**Minimum optical phonon frequency, volume per atom and band gap of crystals of space group Immm that contain oxygen**

This table holds 6 crystals of space group Immm that contain oxygen. For each one it gives the minimum optical phonon frequency, volume per atom and band gap, as calculated with PBE in Quantum ESPRESSO 7.5.

```
crystal	min. optical phonon at Γ (cm⁻¹)	volume per atom (Å³)	band gap (eV)
NaO	174.4	13.775	1.878
Mg2ZnO3	145.6	9.804	2.705
Na2PtO2	121.1	14.162	1.429
RbO	84.0	23.243	1.795
CsO	61.2	27.426	1.715
Ag2PdO2	31.9	14.272	0.000
```

The volume per atom is largest for CsO (27.426 Å³) and smallest for Mg2ZnO3 (9.804 Å³). The table shows a trend. When the volume per atom is larger, the minimum optical phonon frequency is mostly lower. Compare NaO and Mg2ZnO3: volume per atom 13.775 Å³ and 9.804 Å³, minimum optical phonon frequency 174.4 cm⁻¹ and 145.6 cm⁻¹. Here the crystal with the larger volume per atom has the higher minimum optical phonon frequency, against the trend.